### Computed change in volume per atom, substitution energy and density of states near the Fermi level for point defects in crystals that contain carbon

The table below lists the change in volume per atom, substitution energy and density of states near the Fermi level of 13 point defects in crystals that contain carbon, all of which were calculated with PBEsol in Quantum ESPRESSO.

```json
[
  {"crystal": "Hf3TiC4", "crystal structure": "Pm-3m", "defect": "N-doped, cell of 32 atoms", "change in volume (%)": -0.334, "substitution energy (eV)": -2.35, "DOS within 0.4 eV of the Fermi level (states/eV per atom)": 0.2},
  {"crystal": "Si6Ge5C", "crystal structure": "P3m1", "defect": "Al-doped, cell of 36 atoms", "change in volume (%)": 0.423, "substitution energy (eV)": 0.51, "DOS within 0.4 eV of the Fermi level (states/eV per atom)": 0.1},
  {"crystal": "Hf2TiCN2", "crystal structure": "P3m1", "defect": "S-doped, cell of 24 atoms", "change in volume (%)": 3.291, "substitution energy (eV)": 0.16, "DOS within 0.4 eV of the Fermi level (states/eV per atom)": 0.3},
  {"crystal": "ZrTiCN", "crystal structure": "R3m", "defect": "F-doped, cell of 28 atoms", "change in volume (%)": 1.195, "substitution energy (eV)": -0.74, "DOS within 0.4 eV of the Fermi level (states/eV per atom)": 0.3},
  {"crystal": "TiC", "crystal structure": "rock salt", "defect": "Sc-doped, cell of 32 atoms", "change in volume (%)": 1.260, "substitution energy (eV)": 1.32, "DOS within 0.4 eV of the Fermi level (states/eV per atom)": 0.2},
  {"crystal": "YC2", "crystal structure": "I4/mmm", "defect": "O-doped, cell of 24 atoms", "change in volume (%)": -0.287, "substitution energy (eV)": -2.48, "DOS within 0.4 eV of the Fermi level (states/eV per atom)": 0.3},
  {"crystal": "Hf2Mo2CN", "crystal structure": "Cmmm", "defect": "P-doped, cell of 24 atoms", "change in volume (%)": 4.356, "substitution energy (eV)": 3.16, "DOS within 0.4 eV of the Fermi level (states/eV per atom)": 0.6},
  {"crystal": "HfNb2CN2", "crystal structure": "P-3m1", "defect": "Zr-doped, cell of 24 atoms", "change in volume (%)": 0.225, "substitution energy (eV)": 0.01, "DOS within 0.4 eV of the Fermi level (states/eV per atom)": 0.4},
  {"crystal": "Ti4CN", "crystal structure": "Cmmm", "defect": "W-doped, cell of 24 atoms", "change in volume (%)": -0.357, "substitution energy (eV)": 0.64, "DOS within 0.4 eV of the Fermi level (states/eV per atom)": 0.5},
  {"crystal": "Ti4AlInC2", "crystal structure": "P-6m2", "defect": "B-doped, cell of 32 atoms", "change in volume (%)": 0.953, "substitution energy (eV)": 1.45, "DOS within 0.4 eV of the Fermi level (states/eV per atom)": 0.4},
  {"crystal": "TiWCS", "crystal structure": "P-6m2", "defect": "O-doped, cell of 32 atoms", "change in volume (%)": -1.832, "substitution energy (eV)": -0.78, "DOS within 0.4 eV of the Fermi level (states/eV per atom)": 0.4},
  {"crystal": "Ti3NbC4", "crystal structure": "Pmmm", "defect": "Si-doped, cell of 32 atoms", "change in volume (%)": 3.347, "substitution energy (eV)": 3.23, "DOS within 0.4 eV of the Fermi level (states/eV per atom)": 0.3},
  {"crystal": "Hf4CN3", "crystal structure": "R-3m", "defect": "P-doped, cell of 32 atoms", "change in volume (%)": 3.210, "substitution energy (eV)": 3.37, "DOS within 0.4 eV of the Fermi level (states/eV per atom)": 0.2}
]
```

The calculated substitution energy reaches its largest value for P-doped Hf4CN3, namely 3.37 eV, and its smallest for O-doped YC2, namely -2.48 eV. On the whole, the change in volume per atom is larger where the substitution energy is higher, even if not every pair of crystals follows this pattern. One pair that departs from this trend is W-doped Ti4CN and F-doped ZrTiCN. Although the substitution energy of W-doped Ti4CN is higher (0.64 eV compared with -0.74 eV), its change in volume per atom of -0.357 % is smaller than the 1.195 % found for F-doped ZrTiCN.

The defects are neutral, and their energies refer to atoms exchanged with the pure elements.